Table of gap between filled and empty levels and defect formation energy: point defects in crystals that contain carbon

For 11 point defects in crystals that contain carbon, the gap between filled and empty levels and defect formation energy were calculated with PBEsol using GPAW 26.7.0, and the table gives the results.

| crystal | crystal structure | defect | gap between filled and empty levels (eV) | defect formation energy (eV) |
|---|---|---|---|---|
| C | P6_3/mmc | C interstitial, cell of 49 atoms | 0.6 | 11.687 |
| Si8Ge7C | C2 | Si vacancy (site 4 of 4), cell of 31 atoms | 0.0 | 2.339 |
| ZrSiC2 | R3m | C-on-Zr antisite, +3.6% biaxial strain in the (0001) plane, cell of 28 atoms | 0.2 | 4.497 |
| SiC | R3m | Si vacancy (site 4 of 5), cell of 39 atoms | 0.5 | 7.265 |
| B4C | R-3m | B vacancy (next to 6 B), cell of 29 atoms | 0.0 | 5.019 |
| TiSiC2 | R3m | C vacancy (next to 1 Si and 3 Ti), cell of 27 atoms | 0.2 | 1.196 |
| HfSiC2 | R3m | C-on-Si antisite, cell of 28 atoms | 0.9 | 5.067 |
| TiSi4C5 | P3m1 | Si vacancy (site 1 of 4), cell of 39 atoms | 0.5 | 5.083 |
| ScAl3C3 | P6_3/mmc | O interstitial, cell of 43 atoms | 0.0 | 0.670 |
| Si3Sn2C5 | R3m | C vacancy (site 4 of 5), cell of 29 atoms | 0.0 | 3.590 |
| In2CS | R3m | C vacancy, cell of 27 atoms | 0.0 | -0.767 |

In most pairs, the crystal with the higher defect formation energy also has the larger gap between filled and empty levels. Compare the B vacancy in B4C with the C vacancy in TiSiC2: the defect formation energy is 5.019 eV against 1.196 eV, while the gap between filled and empty levels is 0.0 eV against 0.2 eV, so the B vacancy in B4C has the smaller gap between filled and empty levels despite the higher defect formation energy. The B vacancy in B4C and the C-on-Si antisite in HfSiC2 match closely in defect formation energy (5.019 eV, 5.067 eV) yet not in gap between filled and empty levels (0.0 eV, 0.9 eV). The C interstitial in C has the highest defect formation energy, 11.687 eV, while the C vacancy in In2CS has the lowest, -0.767 eV. The defects carry no charge, and the energies assume exchange of atoms with the pure elements.